# Point defects in crystals that contain tungsten: maximum shift of a host atom and maximum gap near the Fermi level

The table below lists the maximum shift of a host atom and maximum gap near the Fermi level of 10 point defects in crystals that contain tungsten, all calculated with rev-vdW-DF2 in VASP 6.6.1.

<table>
<tr><th>crystal</th><th>crystal structure</th><th>defect</th><th>max. shift of a host atom (Å)</th><th>max. gap near the Fermi level (eV)</th></tr>
<tr><td>WMo3S8</td><td>Pmm2</td><td>S vacancy (site 1 of 4), cell of 23 atoms</td><td>0.0</td><td>0.417</td></tr>
<tr><td>WMo3Se4S4</td><td>Pm</td><td>Se vacancy (site 4 of 4), cell of 23 atoms</td><td>0.1</td><td>0.513</td></tr>
<tr><td>WSe2</td><td>P6_3/mmc</td><td>W-on-Se antisite, cell of 24 atoms</td><td>0.1</td><td>0.551</td></tr>
<tr><td>WMoS4</td><td>Pmma</td><td>Cu interstitial, cell of 25 atoms</td><td>0.2</td><td>0.564</td></tr>
<tr><td>WTe2</td><td>P6_3/mmc</td><td>Li interstitial, cell of 25 atoms</td><td>0.2</td><td>0.591</td></tr>
<tr><td>W4Te7Se</td><td>Pm</td><td>H interstitial, cell of 25 atoms</td><td>0.1</td><td>0.624</td></tr>
<tr><td>WMoTe4</td><td>P-6m2</td><td>H interstitial, cell of 25 atoms</td><td>0.1</td><td>0.627</td></tr>
<tr><td>WMoTe2Se2</td><td>P-6m2</td><td>Mo-on-W antisite, cell of 24 atoms</td><td>0.0</td><td>0.704</td></tr>
<tr><td>WS2</td><td>P6_3/mmc</td><td>S interstitial, cell of 25 atoms</td><td>1.0</td><td>0.817</td></tr>
<tr><td>WMoO6</td><td>Pm</td><td>W-on-Mo antisite, cell of 32 atoms</td><td>0.0</td><td>1.365</td></tr>
</table>

Of the crystals listed, the W-on-Mo antisite in WMoO6 has the largest maximum gap near the Fermi level, 1.365 eV, and the S vacancy in WMo3S8 the smallest, 0.417 eV. Knowing the maximum shift of a host atom of a crystal in this table tells us little about its maximum gap near the Fermi level.